### Work function and density of states near the Fermi level of films that contain gold

Calculations with PBEsol in GPAW 26.7.0 gave the work function and density of states near the Fermi level of the 13 films that contain gold listed here. Before these calculations, the structures had been relaxed with PBE.

\begin{tabular}{lrrrr}
\hline
crystal & crystal structure & film & work function (eV) & DOS within 0.2 eV of the Fermi level (states/eV per atom) \\
\hline
ScAuGe(100) & P4/nmm & 4.8 Å & 3.816 & 0.66 \\
In2Au(100) & P4/nmm & 3.5 Å & 3.984 & 0.40 \\
In4AuPt(11-20) & R-3m & 4.6 Å & 4.165 & 0.53 \\
Au2Pd3(001) & – & 10 Å, Au at the surface & 5.367 & 1.29 \\
AuSn4(001) & Ccce & 6.6 Å & 4.059 & 0.39 \\
CoAuSi4(11-20) & R-3m & 7.8 Å & 4.841 & 0.40 \\
AuBi2(111) & fluorite & 4.1 Å & 4.110 & 0.63 \\
TiCoAuMo(110) & P4mm & 9.0 Å & 4.681 & 1.20 \\
Au3Pt2(111) & – & 12 Å, Pt at the surface & 5.852 & 0.59 \\
CoAuSi2(100) & Pmn2\_1 & 3.5 Å & 4.501 & 0.42 \\
CuAuSn2(11-20) & P-3m1 & 8.6 Å & 4.526 & 0.45 \\
InAuPdPt(110) & Pmm2 & 9.5 Å & 4.952 & 0.39 \\
AlAu4(311) & – & 12 Å, Al at the surface & 4.703 & 0.34 \\
\hline
\end{tabular}

At 1.29 states/eV per atom, Au2Pd3(001) showed the highest density of states near the Fermi level of the table. AlAu4(311) showed the lowest density of states near the Fermi level, at 0.34 states/eV per atom. The density of states near the Fermi level showed no clear dependence on work function across the table.